**Films that contain nitrogen: mean nearest-neighbour distance and surface energy**

The calculations used PET-OMAD-S in UPET 0.3.1 and cover 11 films that contain nitrogen. For each, the table gives the mean nearest-neighbour distance and surface energy.

\begin{tabular}{lrrrr}
\hline
crystal & crystal structure & film & mean nearest-neighbour distance (Å) & surface energy (J/m²) \\
\hline
Re3N(11-20) & P-6m2 & 8.4 Å & 2.2086 & 3.701 \\
HfN(001) & rock salt & 13.5 Å & 2.2078 & 1.417 \\
ZrHf2CN2(010) & Imm2 & 9.2 Å & 2.2020 & 1.576 \\
Sc4InN5(001) & I4/m & 6.8 Å & 2.1867 & 1.193 \\
GaIn2As2N(100) & Imm2 & 3.8 Å & 2.1298 & 0.386 \\
WN(11-20) & WC type & 8.6 Å & 2.1130 & 1.877 \\
TaNbCN(11-20) & R3m & 6.3 Å & 2.0915 & 2.963 \\
ZrTi2N3(10-10) & P-3m1 & 10.6 Å & 2.0393 & 2.950 \\
NbN(11-20) & NiAs type & 4.4 Å & 2.0326 & 2.489 \\
TiVW2N2(100) & Imm2 & 8.4 Å & 2.0260 & 1.879 \\
MgCN2(11-20) & P6\_3/mmc & 4.9 Å & 1.4357 & 0.827 \\
\hline
\end{tabular}

The mean nearest-neighbour distance does not follow the surface energy in any clear way here. Of all crystals listed, Re3N(11-20) has the highest surface energy (3.701 J/m²), while GaIn2As2N(100) has the lowest surface energy (0.386 J/m²).